On the mean nearest-neighbour distance and minimum direct gap of films that contain selenium

Calculations with PBE in the unnamed plane-wave code provide the mean nearest-neighbour distance and minimum direct gap of 13 films that contain selenium, which are set out in the table below.

```json
[
  {"crystal": "PbSeO3(001)", "crystal structure": "P2_1/m", "film": "6.4 Å", "mean nearest-neighbour distance (Å)": 1.8768, "minimum direct gap (eV)": 3.838},
  {"crystal": "MgCdSe2(11-20)", "crystal structure": "R3m", "film": "4.3 Å", "mean nearest-neighbour distance (Å)": 2.5419, "minimum direct gap (eV)": 2.436},
  {"crystal": "NaLaSeO(11-20)", "crystal structure": "R3m", "film": "8.0 Å", "mean nearest-neighbour distance (Å)": 2.3745, "minimum direct gap (eV)": 2.350},
  {"crystal": "MgZn3Se2S2(11-20)", "crystal structure": "P3m1", "film": "10.0 Å", "mean nearest-neighbour distance (Å)": 2.3825, "minimum direct gap (eV)": 2.174},
  {"crystal": "Zn2TeSe(11-20)", "crystal structure": "–", "film": "8 Å, Te at the surface", "mean nearest-neighbour distance (Å)": 2.4895, "minimum direct gap (eV)": 2.150},
  {"crystal": "LiInSe2(010)", "crystal structure": "Pna2_1", "film": "8.6 Å", "mean nearest-neighbour distance (Å)": 2.5376, "minimum direct gap (eV)": 1.852},
  {"crystal": "ZnCd3Se2S2(010)", "crystal structure": "Cm", "film": "8.4 Å", "mean nearest-neighbour distance (Å)": 2.4528, "minimum direct gap (eV)": 1.587},
  {"crystal": "Cd5Se2S3(010)", "crystal structure": "Cm", "film": "8.5 Å", "mean nearest-neighbour distance (Å)": 2.5338, "minimum direct gap (eV)": 1.538},
  {"crystal": "ZnCd3Te2Se2(11-20)", "crystal structure": "P3m1", "film": "8.9 Å", "mean nearest-neighbour distance (Å)": 2.6283, "minimum direct gap (eV)": 1.513},
  {"crystal": "ZnCdTeSe(11-20)", "crystal structure": "R3m", "film": "10.9 Å", "mean nearest-neighbour distance (Å)": 2.5478, "minimum direct gap (eV)": 1.303},
  {"crystal": "SnSeS(110)", "crystal structure": "Imma", "film": "5.4 Å", "mean nearest-neighbour distance (Å)": 2.5447, "minimum direct gap (eV)": 1.007},
  {"crystal": "Pb6Te2SeS3(100)", "crystal structure": "C2/m", "film": "13.2 Å", "mean nearest-neighbour distance (Å)": 2.8950, "minimum direct gap (eV)": 0.956},
  {"crystal": "LiSbSe2(010)", "crystal structure": "P2_1/m", "film": "14.4 Å", "mean nearest-neighbour distance (Å)": 2.6298, "minimum direct gap (eV)": 0.374}
]
```

In most cases, a crystal whose minimum direct gap is larger than that of another has the smaller mean nearest-neighbour distance of the two, though some pairs depart from this pattern. MgCdSe2(11-20) runs against this tendency: its minimum direct gap of 2.436 eV is larger than that of ZnCd3Se2S2(010) (1.587 eV), yet its mean nearest-neighbour distance, 2.5419 Å, is larger than the 2.4528 Å found for ZnCd3Se2S2(010). Of all the crystals listed, Pb6Te2SeS3(100) shows the largest mean nearest-neighbour distance (2.8950 Å), while the smallest mean nearest-neighbour distance belongs to PbSeO3(001) (1.8768 Å).